What follows are 19 crystals that contain sulfur with their effective hole mass and minimum direct gap. Every value comes from our own LDA calculations in CP2K. We did not relax the structures again here. They come from an earlier relaxation with PBE+D3(BJ).

```
crystal,structure,hole mass (mₑ),minimum direct gap (eV)
Ga3Se2S,Cm,0.213,0.71
InS,C2/m,0.290,1.27
ZnGa2S4,R-3m,0.804,0.82
In2SeS,P6_3mc,0.129,0.32
Bi2Sb2Te3S3,Cm,0.153,0.37
Ga2In2TeS3,Cm,0.246,0.49
Mo2TeS3,Imm2,0.862,0.66
SiSn3S8,C2/m,0.628,1.07
GaInS2,P6_3mc,0.241,0.70
SbSI,Pnma,0.565,1.51
GaInSeS,Pm,0.167,0.45
Mo4Te2Se5S,Pm,1.024,1.00
GaInS2,P-3m1,0.253,0.67
In2SeS,P-3m1,0.112,0.31
Mo2TeS3,Cm,0.882,1.26
Mo4Se7S,Cm,0.848,1.12
BiSbTe2S,R3m,0.188,0.53
Mo2Se3S,P-6m2,1.031,0.90
ScHS2,Cmc2_1,0.498,1.49
```

- No crystal in the table has an effective hole mass above that of Mo2Se3S (1.031 mₑ) or below that of In2SeS (P-3m1) (0.112 mₑ).
- On the whole, the effective hole mass goes up as the minimum direct gap goes up. Expect some exceptions.
- For SbSI and Mo2Se3S the rule breaks down. The minimum direct gap is 1.51 eV for SbSI and 0.90 eV for Mo2Se3S, while the effective hole mass is 0.565 mₑ for SbSI and 1.031 mₑ for Mo2Se3S, so the effective hole mass of SbSI is smaller.
- The minimum direct gap barely differs between InS (1.27 eV) and Mo2TeS3 (Cm) (1.26 eV). The effective hole mass does: 0.290 mₑ against 0.882 mₑ.
- Split the table in two: the 5 crystals that contain molybdenum average 0.929 mₑ in effective hole mass, and the rest average 0.321 mₑ.